Using VASP 6.6.1 with MS2, we computed the density, band gap and volume per atom of 11 crystals that contain scandium. The table gives the values.

```
crystal,structure,density (g/cm³),band gap (eV),volume per atom (Å³)
ScCl3,ReO3 type,2.0,3.181,30.73
ScF3,ReO3 type,2.5,6.847,16.64
ScBr3,ReO3 type,3.2,2.382,36.80
Sc8AlInN10,P-1,4.7,0.808,11.29
YSc8InN10,P-1,4.9,0.735,11.89
Sc3PbB,Pm-3m,5.7,0.000,20.51
ScGeSbTe4,Cccm,5.9,0.000,29.89
ScIn3N4,P3m1,6.0,0.542,15.36
ScTaSn2O6,P4/mmm,7.0,1.495,13.21
ScIn3N4,Pm-3m,7.5,0.209,12.33
ScInPt2,Heusler,13.2,0.000,17.31
```

Along ScF3 6.847 eV, ScCl3 3.181 eV, ScBr3 2.382 eV, with one element stepping down its group, each step lowered the band gap. In most cases, the crystals with the higher density showed the smaller band gap. Comparing ScTaSn2O6 with Sc3PbB gave an exception. ScTaSn2O6 had a higher density, 7.0 g/cm³ against 5.7 g/cm³, and still a band gap that was larger, 1.495 eV against 0.000 eV. Taking only the 5 crystals that contain indium gave a mean band gap of 0.459 eV. The other crystals averaged 2.317 eV.